# Calculated formation energy and volume per atom for crystals of space group Cmmm that contain carbon

The table lists 13 crystals of space group Cmmm that contain carbon with their formation energy and volume per atom, calculated with MACE-MPA-0 in MACE.

| crystal | formation energy (eV/atom) | volume per atom (Å³) |
|---|---|---|
| Zr4CN | −0.9374 | 16.602 |
| HfTiC | −0.6551 | 14.638 |
| Ti4CN | −1.0231 | 12.682 |
| Ti2Mo2CN | −0.7438 | 12.398 |
| Ta3NbC4 | −0.6154 | 11.251 |
| Ta4CN3 | −0.8824 | 11.064 |
| Ta5WC6 | −0.5118 | 11.059 |
| TiTa5C6 | −0.7164 | 11.002 |
| ScTi3C4 | −0.7291 | 10.760 |
| PbC3O8 | −0.0912 | 10.428 |
| Si2SnCO8 | −1.4664 | 9.380 |
| TiCO4 | −1.1136 | 8.572 |
| Cr4CN3 | −0.3019 | 8.228 |

PbC3O8 has the highest formation energy in the table, −0.0912 eV/atom, and Si2SnCO8 the lowest, −1.4664 eV/atom. The formation energy and the volume per atom vary here without a clear connection.